The table lists 8 crystals of three elements. For each one it gives the volume per atom, minimum optical phonon frequency and Debye temperature. All values were calculated with MACE-MPA-0 in MACE 0.3.16.

| crystal | structure | volume per atom (Å³) | min. optical phonon at Γ (cm⁻¹) | elastic Debye temperature (K) |
|---|---|---|---|---|
| LaNbSe4 | C2/c | 27.194 | 16 | 172 |
| SnPb3O | Pm-3m | 26.086 | -53 | 152 |
| Sn2As2O7 | P2_1/c | 17.720 | -104 | 249 |
| Ti2AlB | P6_3/mmc | 14.626 | 85 | 502 |
| CaZnO2 | I4_1/amd | 12.212 | -126 | 519 |
| AlCoCu | I4mm | 11.819 | 178 | 443 |
| TiNb2N3 | P-3m1 | 10.449 | 89 | 600 |
| MoSiN2 | R-3m | 9.301 | -43 | 664 |

The volume per atom ranges from 9.301 Å³ for MoSiN2 up to 27.194 Å³ for LaNbSe4. Sort the crystals by Debye temperature, and the volume per atom mostly falls as you go. Not every crystal fits. LaNbSe4 has a higher Debye temperature than SnPb3O, 172 K against 152 K. Yet its volume per atom is larger, 27.194 Å³ against 26.086 Å³.

Look for negative numbers among the phonon frequencies. Each one stands for an imaginary frequency. Its presence means this form of the crystal is not stable.